**Calculated density and lattice parameter a for crystals of space group R-3 that contain oxygen**

This table gives the density and lattice parameter a of 8 crystals of space group R-3 that contain oxygen. The values are results of calculations with PBE in the unnamed code.

| crystal | density (g/cm³) | a (Å) |
|---|---|---|
| MgSiO3 | 3.679 | 4.783 |
| MnFeC2O6 | 3.734 | 4.772 |
| CaSnB2O6 | 4.029 | 4.912 |
| MgGeO3 | 4.769 | 5.011 |
| VMnO3 | 4.955 | 5.020 |
| AlGaO3 | 5.114 | 4.929 |
| MgSnO3 | 5.417 | 5.329 |
| HfFeO3 | 7.890 | 5.378 |

At the top of the range lies HfFeO3, with a density of 7.890 g/cm³. At the bottom lies MgSiO3, with 3.679 g/cm³. Crystals with a higher density tend to have a larger lattice parameter a as well. The rule is not strict. Compare MnFeC2O6 and MgSiO3. The density of MnFeC2O6 is higher, at 3.734 g/cm³ against 3.679 g/cm³. Yet its lattice parameter a is smaller: 4.772 Å against 4.783 Å. The series MgSiO3 3.679 g/cm³, MgGeO3 4.769 g/cm³, MgSnO3 5.417 g/cm³ follows one group downwards. At each step the density becomes larger.